**Films with (100) faces: calculated electron affinity, minimum direct gap and ionisation energy**

The following table gives the electron affinity, minimum direct gap and ionisation energy for 10 films with (100) faces. These values come from PW91 calculations carried out in SIESTA 5.4.2. The geometries entering these calculations had been relaxed with PBEsol.

```json
[
  {"crystal": "Ga3SbAs2(100)", "crystal structure": "C2", "film": "18.5 Å", "electron affinity (eV)": 3.9, "minimum direct gap (eV)": 0.69, "ionisation energy (eV)": 4.63},
  {"crystal": "MgZnO2(100)", "crystal structure": "Pmn2_1", "film": "9.8 Å", "electron affinity (eV)": 3.4, "minimum direct gap (eV)": 2.31, "ionisation energy (eV)": 5.70},
  {"crystal": "AlIn2P3(100)", "crystal structure": "I-4m2", "film": "4.1 Å", "electron affinity (eV)": 3.5, "minimum direct gap (eV)": 2.03, "ionisation energy (eV)": 5.36},
  {"crystal": "GaIn4Sb5(100)", "crystal structure": "Imm2", "film": "4.6 Å", "electron affinity (eV)": 3.6, "minimum direct gap (eV)": 1.30, "ionisation energy (eV)": 4.71},
  {"crystal": "YAlO3(100)", "crystal structure": "Pnma", "film": "10.7 Å", "electron affinity (eV)": 2.6, "minimum direct gap (eV)": 3.63, "ionisation energy (eV)": 6.28},
  {"crystal": "Si3GeSn2(100)", "crystal structure": "I-4m2", "film": "8.3 Å, H-capped", "electron affinity (eV)": 3.5, "minimum direct gap (eV)": 0.95, "ionisation energy (eV)": 4.49},
  {"crystal": "VZn2BAs4(100)", "crystal structure": "I-4", "film": "5.3 Å", "electron affinity (eV)": 4.5, "minimum direct gap (eV)": 0.40, "ionisation energy (eV)": 4.76},
  {"crystal": "LaTaSi2O8(100)", "crystal structure": "I-4m2", "film": "3.4 Å", "electron affinity (eV)": 4.9, "minimum direct gap (eV)": 1.66, "ionisation energy (eV)": 6.56},
  {"crystal": "ZrO2(100)", "crystal structure": "P4_2/nmc", "film": "9.0 Å", "electron affinity (eV)": 2.0, "minimum direct gap (eV)": 3.06, "ionisation energy (eV)": 5.05},
  {"crystal": "Si3C(100)", "crystal structure": "Pmn2_1", "film": "6.7 Å", "electron affinity (eV)": 4.5, "minimum direct gap (eV)": 0.51, "ionisation energy (eV)": 4.65}
]
```

Where the minimum direct gap is larger, the ionisation energy is usually higher too. The trend does not hold for Si3GeSn2(100) and VZn2BAs4(100). Although the minimum direct gap of Si3GeSn2(100) is larger (0.95 eV compared with 0.40 eV), its ionisation energy is lower, at 4.49 eV against 4.76 eV. Of the crystals in the table, LaTaSi2O8(100) has the highest ionisation energy (6.56 eV) and Si3GeSn2(100) the lowest ionisation energy (4.49 eV). The mean ionisation energy is 5.90 eV among the 4 crystals that contain oxygen and 4.77 eV among the rest.